Films that contain aluminium compared by minimum direct gap and mean nearest-neighbour distance

The following table gives calculated values of minimum direct gap and mean nearest-neighbour distance for 9 films that contain aluminium. All values were obtained with PBEsol in VASP 6.6.1.

| crystal | crystal structure | film | minimum direct gap (eV) | mean nearest-neighbour distance (Å) |
|---|---|---|---|---|
| Al2O3(100) | C2/m | 5.7 Å | 4.32 | 1.7891 |
| GaAlN2(100) | Pmn2_1 | 9.4 Å | 2.42 | 1.8606 |
| ScAlN2(10-10) | R-3m | 3.5 Å | 1.87 | 1.9452 |
| ScAlGaN3(010) | Imm2 | 8.7 Å | 1.85 | 2.0710 |
| AlGaInN3(11-20) | P3m1 | 8.1 Å | 1.00 | 1.9107 |
| InAlN2(11-20) | R3m | 5.0 Å | 0.66 | 1.8955 |
| YScAlN3(11-20) | P3m1 | 4.8 Å | 0.63 | 2.0482 |
| Al2GaAs2P(100) | Imm2 | 5.9 Å | 0.57 | 2.3990 |
| Sc2AlIn3N6(010) | C2/m | 14.4 Å | 0.41 | 2.1452 |

Al2O3(100) stands at the upper end of the range, with a minimum direct gap of 4.32 eV, and Sc2AlIn3N6(010) at the lower end, with 0.41 eV. A larger mean nearest-neighbour distance is, for the most part, accompanied by a smaller minimum direct gap. One departure concerns ScAlN2(10-10) and InAlN2(11-20). With a mean nearest-neighbour distance of 1.9452 Å, ScAlN2(10-10) exceeds InAlN2(11-20) (1.8955 Å), while its minimum direct gap, at 1.87 eV, is larger than that of InAlN2(11-20), at 0.66 eV. The mean minimum direct gap is 0.69 eV among the 3 crystals that contain indium and 1.94 eV among those that do not.